### Computed values of maximum atomic spin moment and gap between filled and empty levels for point defects in crystals that contain fluorine

Calculations with PBEsol in CP2K were carried out for 9 point defects in crystals that contain fluorine, and the resulting maximum atomic spin moment and gap between filled and empty levels are tabulated below. Prior to these calculations, each crystal structure was relaxed with r2SCAN.

| crystal | crystal structure | defect | max. spin moment of an atom (μB) | gap between filled and empty levels (eV) |
|---|---|---|---|---|
| RbCdF3 | cubic perovskite | Cd vacancy, cell of 39 atoms | 0.00 | 0.00 |
| BaAlBO3F2 | P-62c | Ba vacancy, cell of 47 atoms | 0.19 | 0.00 |
| SrF2 | fluorite | Ag-doped, cell of 24 atoms | 0.65 | 1.05 |
| Cs2PtCl3F3 | Fmm2 | Cl vacancy (site 2 of 2), cell of 35 atoms | 0.67 | 1.10 |
| SrClF | P4/nmm | Te-doped, cell of 24 atoms | 0.76 | 0.00 |
| LiF | wurtzite | S-doped, cell of 36 atoms | 0.92 | 0.00 |
| SrCa3F8 | Pm-3m | 12.5% O | 0.93 | 0.30 |
| Cs2NaYF6 | Fm-3m | 16.7% S | 0.97 | 0.00 |
| CaF2 | fluorite | Zr-doped, cell of 24 atoms | 2.07 | 0.27 |

Of the crystals listed, Zr-doped CaF2 has the largest maximum atomic spin moment (2.07 μB), while the Cd vacancy in RbCdF3 has the smallest maximum atomic spin moment (0.00 μB). The gap between filled and empty levels and the maximum atomic spin moment appear to vary independently of each other in this set.